# Calculated work function and density of states near the Fermi level of films that contain titanium

The table lists the work function and density of states near the Fermi level of 9 films that contain titanium, calculated with PW91 in SIESTA. Structural relaxation was performed with PBE before the property calculations.

| crystal | crystal structure | film | work function (eV) | DOS within 0.2 eV of the Fermi level (states/eV per atom) |
|---|---|---|---|---|
| Ti2CN(110) | P4/mmm | 10.7 Å | 3.41 | 0.317 |
| Ti2CrN3(010) | Immm | 6.3 Å | 3.24 | 0.356 |
| ZrTiSi2(100) | Pmn2_1 | 7.5 Å | 3.47 | 0.591 |
| HfTiSi2(110) | P2_1/m | 9.0 Å | 3.09 | 0.717 |
| TiNbN2(11-20) | P-6m2 | 7.4 Å | 3.38 | 0.754 |
| TiAs(11-20) | P6_3/mmc | 9.1 Å | 4.12 | 0.799 |
| TiNbSi2(100) | Immm | 5.4 Å | 3.84 | 0.910 |
| TiIrSi2(100) | Pmn2_1 | 3.9 Å | 4.55 | 0.962 |
| Ti2CoNiSi2(100) | Pmn2_1 | 7.3 Å | 4.19 | 1.061 |

The largest work function is found for TiIrSi2(100), the smallest work function for HfTiSi2(110). A higher density of states near the Fermi level is mostly accompanied by a larger work function. Compared with Ti2CN(110), HfTiSi2(110) has a higher density of states near the Fermi level (0.717 states/eV per atom against 0.317 states/eV per atom), while its work function is smaller (3.09 eV against 3.41 eV).